Computed net spin moments per atom for crystals of three elements

We consider 13 crystals of three elements. Their net spin moments per atom were calculated at the revPBE level with FLEUR MaX-R8.1 and are listed in the table. Prior to these calculations, the structures were relaxed with PBEsol. The mean atomic mass is given for reference and follows from the formula, not from the calculations.

\begin{tabular}{lrrr}
\hline
crystal & structure & net moment per atom (μB) & mean atomic mass (u) \\
\hline
Cr3MoO8 & P2/m & 0.594 & 31.7 \\
NbVO4 & Cmmm & 0.306 & 34.6 \\
NaMo2O4 & I4\_1/amd & 0.000 & 39.8 \\
MnFe2Ni9 & P-3m1 & 1.205 & 57.9 \\
MnFe2Ni9 & P4/mmm & 1.200 & 57.9 \\
FePtB2 & I-4m2 & 0.198 & 68.1 \\
MnCo2Sb & Heusler & 1.499 & 73.6 \\
FeNi6Pt & Fm-3m & 0.870 & 75.4 \\
Mn2NiPt & Cmmm & 2.143 & 90.9 \\
Co2NiPt & Cmmm & 1.118 & 92.9 \\
CeGa2Ag2 & I4/mmm & 0.132 & 99.1 \\
MnCuPt & P3m1 & 1.245 & 104.5 \\
SrMnBi2 & P4/nmm & 0.000 & 140.1 \\
\hline
\end{tabular}

Within this table, the mean atomic mass and the net spin moment per atom show no clear relation. Averaged over the 5 crystals that contain nickel, the net spin moment per atom is 1.307 μB. For the remaining crystals, the average is 0.497 μB.